On the effective hole mass and band gap of crystals of four elements

Calculated values of the effective hole mass and band gap are given below for 10 crystals of four elements. They were obtained with PBE, using Quantum ESPRESSO.

| crystal | hole mass (mₑ) | band gap (eV) |
|---|---|---|
| Al6GaAs6P (Imm2) | 0.25 | 1.406 |
| Sr2Hf3PbO9 (P4/mmm) | 1.67 | 3.087 |
| Ga2BAsN4 (Pm) | 0.88 | 0.449 |
| Mg2Zn5CdS8 (R3m) | 0.65 | 1.696 |
| Sc2AlInN4 (Pmmm) | 0.34 | 0.883 |
| LiZnAsO4 (I-4) | 3.28 | 3.061 |
| Zn3TeSeS (Imm2) | 0.23 | 0.978 |
| La3AgSiS7 (P6_3) | 1.23 | 1.962 |
| Li2TaAsO6 (R3) | 3.80 | 2.931 |
| Mg5HgTe4Se2 (P3m1) | 0.24 | 0.636 |

Crystals with a larger band gap tend to have a larger effective hole mass as well. Comparison of Al6GaAs6P with Ga2BAsN4 shows a departure from this pattern. The band gap of Al6GaAs6P is larger (1.406 eV compared with 0.449 eV), whereas its effective hole mass is smaller (0.25 mₑ compared with 0.88 mₑ). When the 3 crystals that contain oxygen are taken separately, their band gaps average 3.026 eV. The other crystals average 1.144 eV.